Here the calculated elastic constant C11, density, Poisson's ratio and volume per atom are shown for 10 crystals of space group P3m1. The values come from PET-OMAD-S calculations carried out in UPET.

```
crystal      C11 (GPa)  density (g/cm³)  Poisson's ratio  volume per atom (Å³)
ZrHfTiN3        421.25             9.18             0.26                  10.8
SiSnC2          314.75             5.42             0.23                  13.1
ZrTa2MoC2       382.33            11.45             0.33                  13.9
HfTiWN3         391.38            12.23             0.35                  10.2
Cu2TeS           81.81             5.90             0.43                  20.2
CaGaSnH          99.42             4.89             0.26                  19.5
Ga2In4Sb3P3      90.31             5.26             0.30                  27.8
Al2Ga4PN5       261.44             4.91             0.28                  12.2
TaVWC3          514.95            12.49             0.29                  10.0
Ga2InBi2Sb       68.68             6.73             0.31                  32.6
```

Across most of the table, the crystals with a higher elastic constant C11 are the ones with a smaller volume per atom. One exception is ZrTa2MoC2 compared with Al2Ga4PN5: its elastic constant C11 is higher, 382.33 GPa against 261.44 GPa, but its volume per atom of 13.9 Å³ is larger than the 12.2 Å³ of Al2Ga4PN5.